# Calculated transverse speed of sound and minimum optical phonon frequency for crystals that contain tantalum

The transverse speed of sound and minimum optical phonon frequency of 15 crystals that contain tantalum were calculated with PET-OMat-S, using UPET, and are given in the table.

<table>
<tr><th>crystal</th><th>structure</th><th>transverse speed of sound (km/s)</th><th>min. optical phonon at Γ (cm⁻¹)</th></tr>
<tr><td>TaV2W</td><td>Heusler</td><td>1.51</td><td>131.2</td></tr>
<tr><td>TaVW2</td><td>P2/m</td><td>2.08</td><td>128.2</td></tr>
<tr><td>TaRu</td><td>P4/mmm</td><td>2.12</td><td>142.7</td></tr>
<tr><td>TaCu2Ru</td><td>P4/mmm</td><td>2.37</td><td>127.9</td></tr>
<tr><td>Ta2W4Mo</td><td>R-3m</td><td>2.49</td><td>128.2</td></tr>
<tr><td>TaFeSb</td><td>half-Heusler</td><td>2.67</td><td>173.5</td></tr>
<tr><td>TaNb4Ru5</td><td>P2/m</td><td>2.70</td><td>-87.5</td></tr>
<tr><td>ScTaPb2O6</td><td>C2/m</td><td>2.81</td><td>-46.6</td></tr>
<tr><td>HfTa3Si2</td><td>Fmm2</td><td>2.86</td><td>104.5</td></tr>
<tr><td>ZrHfTaNbO8</td><td>Cmm2</td><td>3.25</td><td>72.8</td></tr>
<tr><td>TaW2CN2</td><td>P3m1</td><td>3.56</td><td>99.2</td></tr>
<tr><td>Sr2TaGaO6</td><td>Fm-3m</td><td>3.57</td><td>-102.5</td></tr>
<tr><td>TaVCN</td><td>P-6</td><td>3.63</td><td>135.9</td></tr>
<tr><td>TaNbAl2O8</td><td>Imm2</td><td>3.83</td><td>21.8</td></tr>
<tr><td>TiTaC2</td><td>P4/mmm</td><td>4.38</td><td>234.6</td></tr>
</table>

Here transverse speed of sound says little about minimum optical phonon frequency.

The negative values are imaginary phonon frequencies. They indicate that the structure is not stable in this form.